## Crystals that contain sulfur: band gaps

For 10 crystals that contain sulfur, we calculated the band gaps with MS1, using VASP. The results are collected in the table that follows. The crystal structures used here had been relaxed beforehand with a different method, HSE06. Only the mean atomic mass does not come from the calculations, since it is determined by the formula.

| crystal | mean atomic mass (u) | band gap (eV) |
|---|---|---|
| BeAg2SiS4 (I-4) | 48 | 2.715 |
| GaCuS2 (I-42d) | 49 | 1.164 |
| TiCu2HgS4 (I-42m) | 63 | 0.417 |
| BeAg2SiS4 (P1) | 48 | 2.240 |
| Zn2Hg2SeS3 (R3m) | 88 | 0.486 |
| Na2HgSnTe2S2 (Fmm2) | 86 | 0.272 |
| Zn2Cd2SeS3 (R3m) | 66 | 1.598 |
| AlCu2BS4 (I-4) | 37 | 2.210 |
| BeAg2SiS4 (C2) | 48 | 1.789 |
| Mg2Zn2SeS3 (R3m) | 44 | 2.348 |

Of all the crystals in the table, BeAg2SiS4 (I-4) has the largest band gap, at 2.715 eV, and Na2HgSnTe2S2 has the smallest, at 0.272 eV. There is a general tendency in the table for a larger band gap to go along with a lower mean atomic mass. The tendency does not hold everywhere. Compared with AlCu2BS4, BeAg2SiS4 (I-4) has a larger band gap (2.715 eV against 2.210 eV) but a higher mean atomic mass (48 u against 37 u). The 3 crystals that contain mercury have a mean band gap of 0.392 eV, while the rest average 2.009 eV.